## Lattice thermal conductivity at 300 K and maximum zone-centre phonon frequency without LO shift for a set of crystals that contain lead

The table below lists the lattice thermal conductivity at 300 K and maximum zone-centre phonon frequency without LO shift of 8 crystals that contain lead. I calculated all values with r2SCAN in the unnamed code.

```
crystal,lattice thermal conductivity at 300 K (W/(m K)),"max. phonon at Γ, no LO shift (cm⁻¹)"
Si5Sn2Pb (Cmm2),17,422.1
CdPbP2 (I-42d),16,308.7
SiGePb (C2/m),13,411.1
Si3Ge4Pb (R3m),12,392.8
ZnCu2PbS4 (I-4),6,299.1
ZnCu2PbSe4 (I-4),5,200.2
BaTi2PbO6 (Pmm2),4,688.4
SrTi2PbO6 (Pmm2),4,723.4
```

In this table, maximum zone-centre phonon frequency without LO shift and lattice thermal conductivity at 300 K are not related in any clear way. Among the 3 crystals that contain silicon, the lattice thermal conductivity at 300 K averages 14 W/(m K). The remaining crystals average 7 W/(m K).